Formation energy, effective electron mass and effective hole mass: values for crystals that contain sulfur

For each of 8 crystals that contain sulfur, the table records the formation energy, effective electron mass and effective hole mass as calculated with PBE in GPAW.

| crystal | structure | formation energy (eV/atom) | electron mass (mₑ) | hole mass (mₑ) |
|---|---|---|---|---|
| K6BiSbS8 | Cm | -0.85 | 0.860 | 1.6 |
| Si2Te3S | C2 | -0.17 | 0.719 | 0.8 |
| HfSn3S8 | R-3m | -0.64 | 0.456 | 1.0 |
| NaLiH2S2 | Pccm | -0.72 | 0.441 | 1.3 |
| In2TeS | Cm | -0.38 | 0.311 | 0.9 |
| CuAg2TeS3I | Cm | -0.11 | 0.250 | 0.8 |
| Ag3TeS3Cl | R3m | -0.18 | 0.249 | 1.0 |
| In4Te2SeS | Pm | -0.38 | 0.235 | 0.9 |

A larger effective hole mass generally goes with a lower formation energy in this table, with some exceptions. Compared with In2TeS, Ag3TeS3Cl has the larger effective hole mass (1.0 mₑ against 0.9 mₑ) and yet the higher formation energy (-0.18 eV/atom against -0.38 eV/atom). At one end of the range stands CuAg2TeS3I, with a formation energy of -0.11 eV/atom. At the other stands K6BiSbS8, with -0.85 eV/atom.